## Calculated change in volume per atom and gap between filled and empty levels of point defects in crystals that contain silicon

This table holds the change in volume per atom and gap between filled and empty levels that I calculated for 6 point defects in crystals that contain silicon. The calculations were done with HSEsol in the unnamed code.

```
crystal    crystal structure                      defect  change in volume (%)  gap between filled and empty levels (eV)
SiO2                    Ibam   H-doped, cell of 54 atoms                   3.8                                      2.66
SiC                      R3m                    3.12% Se                   2.2                                      0.67
Si                      Cmcm  Co-doped, cell of 60 atoms                  -0.3                                      0.52
Ag2HgSiS4              I-42m  Ga-doped, cell of 32 atoms                  -0.5                                      0.00
BaSi2                   Pnma                     3.12% F                  -0.6                                      0.68
Y2Si2O7                 C2/m                      10% Sc                  -1.4                                      6.57
```

No clear connection between the gap between filled and empty levels and the change in volume per atom shows up in these results. I find the largest change in volume per atom for H-doped SiO2 (3.8 %) and the smallest for Y2Si2O7 with 10% Sc (-1.4 %). SiC with 3.12% Se and BaSi2 with 3.12% F have nearly the same gap between filled and empty levels (0.67 eV and 0.68 eV), but clearly different changes in volume per atom: 2.2 % and -0.6 %.